**Calculated formation energy and Debye temperature of crystals that contain vanadium**

In this table, 7 crystals that contain vanadium appear with their formation energy and Debye temperature. None of the numbers were measured. All were calculated with r2SCAN in VASP.

| crystal | formation energy (eV/atom) | elastic Debye temperature (K) |
|---|---|---|
| V6AlSn (Pm-3) | -0.1322 | 399.81 |
| V2In (I4/mmm) | -0.0129 | 457.67 |
| VAl (Cmmm) | -0.2893 | 566.40 |
| Ti3VN4 (Pm-3m) | -1.8013 | 902.37 |
| VRu3 (Cu3Au type) | -0.0936 | 509.44 |
| VMo (CsCl type) | -0.1342 | 381.26 |
| VAl3 (I4/mmm) | -0.3459 | 729.13 |

At the top end of the formation energy range stands V2In with -0.0129 eV/atom. The bottom end is Ti3VN4 with -1.8013 eV/atom. A higher Debye temperature usually comes with a lower formation energy in this table, with some exceptions. For V2In and VMo the tendency is reversed: Debye temperature 457.67 K against 381.26 K, formation energy -0.0129 eV/atom against -0.1342 eV/atom, so V2In has the higher Debye temperature but the higher formation energy.